Volume per atom and band gap of crystals of three elements

The table below lists the volume per atom and band gap of 12 crystals of three elements. All values were calculated with PW91 in GPAW 26.7.0. The band gaps from PW91 were likely smaller than measured ones, since this is usually the case for PW91.

| crystal | volume per atom (Å³) | band gap (eV) |
|---|---|---|
| Al2GaP3 (Imm2) | 21.0 | 1.67 |
| Al2HgS4 (spinel) | 20.1 | 1.36 |
| SrPbF4 (P4/mmm) | 17.2 | 4.28 |
| TiSiGe (Fdd2) | 15.2 | 0.00 |
| SrZrN2 (R-3m) | 14.6 | 0.34 |
| LuYO3 (P3m1) | 13.3 | 4.15 |
| TaSiC2 (P3m1) | 12.4 | 0.00 |
| Al2FeCo (Heusler) | 11.7 | 0.00 |
| YGaO3 (R-3c) | 11.4 | 3.57 |
| LaAlO3 (cubic perovskite) | 11.1 | 3.51 |
| LiZnN (half-Heusler) | 10.0 | 0.53 |
| ScAlN2 (R-3m) | 9.9 | 0.83 |

No clear relation between volume per atom and band gap could be seen in this table. The mean band gap was 3.74 eV for the 3 crystals that contain oxygen and 1.00 eV for the remaining ones.